## Calculated band gap, mean nearest-neighbour distance and work function of films that contain aluminium

This table gathers calculated values of band gap, mean nearest-neighbour distance and work function for 8 films that contain aluminium. The calculations used LDA and were run in GPAW.

| crystal | crystal structure | film | band gap (eV) | mean nearest-neighbour distance (Å) | work function (eV) |
|---|---|---|---|---|---|
| Al4Cu2AgAu(110) | – | 8 Å, Au at the surface | 0.00 | 2.58 | 4.79 |
| Al2CoCu(110) | P4/mmm | 6.0 Å | 0.00 | 2.42 | 4.94 |
| LiAl(110) | – | 11 Å, Li at the surface | 0.00 | 2.70 | 4.18 |
| Li3Al5Cd2(110) | – | 11 Å, Cd at the surface | 0.00 | 2.73 | 4.24 |
| Al4CuRh(100) | I422 | 5.9 Å | 0.00 | 2.44 | 4.48 |
| Na2AlSi2Sn(100) | – | 8 Å, Sn at the surface | 0.00 | 2.69 | 3.83 |
| AlP(11-20) | NiAs type | 8.9 Å | 0.00 | 2.41 | 5.49 |
| NbAlRu2(110) | P4/mmm | 4.3 Å | 0.00 | 2.54 | 4.79 |

The mean nearest-neighbour distance and the work function broadly move in opposite directions: where the mean nearest-neighbour distance is larger, the work function is mostly smaller. Compare Li3Al5Cd2(110) and Na2AlSi2Sn(100): the mean nearest-neighbour distance is larger for Li3Al5Cd2(110) (2.73 Å against 2.69 Å), while the work function of Li3Al5Cd2(110) is larger (4.24 eV against 3.83 eV).